We ran PBEsol calculations in VASP on 7 crystals that contain tellurium, and the table shows the resulting c-axis lattice thermal conductivity at 300 K, maximum zone-centre phonon frequency without LO shift and minimum direct gap. The mean atomic mass in the table was not calculated but simply worked out from each formula.

| crystal | mean atomic mass (u) | c-axis lattice thermal conductivity at 300 K (W/(m K)) | max. phonon at Γ, no LO shift (cm⁻¹) | minimum direct gap (eV) |
|---|---|---|---|---|
| NaBiTe2 (R-3m) | 121.8 | 1 | 144.52 | 1.30 |
| KBiTe2 (R-3m) | 125.8 | 1 | 129.67 | 1.26 |
| RbInTe2 (I4/mcm) | 113.9 | 2 | 183.03 | 1.30 |
| KInTe2 (I4/mcm) | 102.3 | 3 | 183.53 | 1.14 |
| MgZnTe2 (P6_3mc) | 86.2 | 7 | 287.78 | 1.27 |
| Zn3Te2S (P3m1) | 80.6 | 8 | 299.60 | 0.37 |
| MgZn3Te4 (I-42m) | 91.4 | 12 | 258.99 | 1.41 |

Splitting the table helps here: the 3 crystals that contain zinc reach a mean c-axis lattice thermal conductivity at 300 K of 9 W/(m K), and the remaining ones 2 W/(m K). On the whole, the maximum zone-centre phonon frequency without LO shift follows the c-axis lattice thermal conductivity at 300 K: where the c-axis lattice thermal conductivity at 300 K is higher, the maximum zone-centre phonon frequency without LO shift tends to be higher too. One exception to this is MgZn3Te4, which has a higher c-axis lattice thermal conductivity at 300 K than MgZnTe2 (12 W/(m K) against 7 W/(m K)), yet its maximum zone-centre phonon frequency without LO shift of 258.99 cm⁻¹ is lower than the 287.78 cm⁻¹ of MgZnTe2.